Below are effective electron mass, band gap and effective hole mass of 19 crystals that contain sulfur. All values were calculated with LDA in VASP. The crystal structures were relaxed beforehand with PBEsol.

| crystal | electron mass (mₑ) | band gap (eV) | hole mass (mₑ) |
|---|---|---|---|
| MgZnCd2S4 (Pm) | 0.16 | 1.54 | 0.433 |
| ZnSiCS (R3m) | 0.32 | 0.83 | 0.479 |
| LiScS2 (R-3m) | 0.52 | 1.26 | 0.480 |
| Cu4SO (P-43m) | 0.18 | 1.17 | 0.349 |
| Li8Te3S (Pm-3m) | 0.34 | 2.25 | 0.484 |
| ScAgS2 (R3m) | 0.64 | 0.93 | 0.410 |
| Ba2Hf7S16 (R-3) | 1.64 | 1.38 | 1.183 |
| Y4S5O (P2_12_12) | 2.12 | 2.12 | 1.034 |
| Y4SO5 (P2_12_12) | 0.74 | 2.89 | 1.051 |
| ZrHf3S8 (I-42m) | 0.21 | 0.88 | 0.376 |
| AlGa2InS6 (R3) | 0.10 | 0.94 | 0.601 |
| Y2GeS4 (I-4m2) | 0.38 | 0.98 | 0.513 |
| PtSnS4 (Imma) | 0.42 | 0.58 | 0.623 |
| Y4S3O3 (Pnc2) | 0.91 | 2.39 | 1.329 |
| Zn3HgS4 (Cm) | 0.12 | 1.04 | 0.334 |
| Cd6SeS5 (P31m) | 0.10 | 0.86 | 0.257 |
| Ca6Ge2SO (C2/m) | 0.21 | 0.54 | 0.162 |
| Rb4CrS4 (P-43m) | 1.27 | 0.35 | 2.398 |
| Ba2Hf2S3O3 (Fmmm) | 0.26 | 0.63 | 0.660 |

A larger effective electron mass is mostly found in crystals whose effective hole mass is larger. AlGa2InS6 does not fit this trend. Its effective hole mass is larger than that of ScAgS2 (0.601 mₑ against 0.410 mₑ), yet its effective electron mass is smaller (0.10 mₑ against 0.64 mₑ). The effective hole mass barely separates Y4S5O from Y4SO5 (1.034 mₑ, 1.051 mₑ). The effective electron mass does: 2.12 mₑ for Y4S5O, 0.74 mₑ for Y4SO5.